Calculated band gap and formation energy for crystals that contain aluminium

For 19 crystals that contain aluminium, the band gap and formation energy were calculated with PBE, using Quantum ESPRESSO 7.5. The results are collected in the table that follows. The mean atomic mass is included for reference. It depends only on the formula and not on any calculation.

| crystal | band gap (eV) | mean atomic mass (u) | formation energy (eV/atom) |
|---|---|---|---|
| Al3Ga4Sb3As4 (R3m) | 0.000 | 73.2 | -0.27 |
| AlGa2InP4 (R3m) | 0.898 | 50.6 | -0.41 |
| VAlO4 (Cmmm) | 0.234 | 23.7 | -2.49 |
| AlInTe3 (P6_3/mmc) | 0.000 | 104.9 | -0.20 |
| YAl10InN12 (P-1) | 3.536 | 26.7 | -0.98 |
| AlCoNiPt (P4mm) | 0.000 | 84.9 | -0.30 |
| Li2Al3AgO6 (C2/m) | 2.422 | 24.9 | -2.31 |
| AlGa2As2P (I-4m2) | 1.077 | 57.9 | -0.41 |
| Al6GaSb7 (R3m) | 0.601 | 77.4 | -0.17 |
| Ti2VAlO8 (I-4) | 1.534 | 25.1 | -2.65 |
| Li2AlCuN2 (Pmn2_1) | 0.000 | 22.1 | -0.44 |
| AlGaBiP (P1) | 0.000 | 84.2 | -0.12 |
| AlNiCu (P3m1) | 0.000 | 49.7 | -0.15 |
| VAlSn2O8 (I-4) | 1.487 | 36.9 | -1.92 |
| AlGaSb2N4 (Pm) | 0.527 | 49.5 | -0.08 |
| Al3CdNi12 (P4/mmm) | 0.000 | 56.1 | -0.29 |
| Al3InAs3P (R3m) | 0.879 | 56.4 | -0.43 |
| ZnAlGa3CdO8 (Cm) | 1.174 | 38.7 | -1.76 |
| AlGa2BiN4 (Pm) | 0.000 | 53.9 | -0.19 |

The 3 crystals that contain nickel have a mean band gap of 0.000 eV, the others one of 0.898 eV. Where the band gap is larger, the formation energy is generally lower. One departure from the rule concerns Al6GaSb7 and Li2AlCuN2. Although Al6GaSb7 has the larger band gap (0.601 eV, compared with 0.000 eV), its formation energy of -0.17 eV/atom is higher than the -0.44 eV/atom of Li2AlCuN2. AlGaSb2N4 and Al3Ga4Sb3As4 form another exception: AlGaSb2N4 has the larger band gap (0.527 eV against 0.000 eV), yet its formation energy of -0.08 eV/atom is higher than the -0.27 eV/atom of Al3Ga4Sb3As4.

Whether all of these crystals can be prepared is not something these calculations can settle, and several of them have so far existed only in theory.